For 8 crystals that contain arsenic, the density, band gap and volume per atom were calculated in GPAW at the LDA level and are listed below.

```
crystal,density (g/cm³),band gap (eV),volume per atom (Å³)
Al2GaAsP2 (Imm2),3.5,1.3,20.811
Al3SbAs2 (I-4m2),4.0,1.1,24.279
Ga2AsP (Ima2),4.8,1.0,21.160
SiSnAs2 (P3m1),5.0,0.0,24.781
Al2InBiAs2 (P3m1),5.5,0.0,26.493
GaIn2SbAs2 (P3m1),5.8,0.0,27.458
SbAsTe2S (R3m),6.3,0.3,25.673
TaAs (I4_1md),12.7,0.0,16.715
```

Density ranges from 3.5 g/cm³ for Al2GaAsP2 up to 12.7 g/cm³ for TaAs. Where band gap is larger, density is usually lower. One exception: SbAsTe2S has the larger band gap (0.3 eV against 0.0 eV for SiSnAs2), yet its density (6.3 g/cm³) is higher than that of SiSnAs2 (5.0 g/cm³).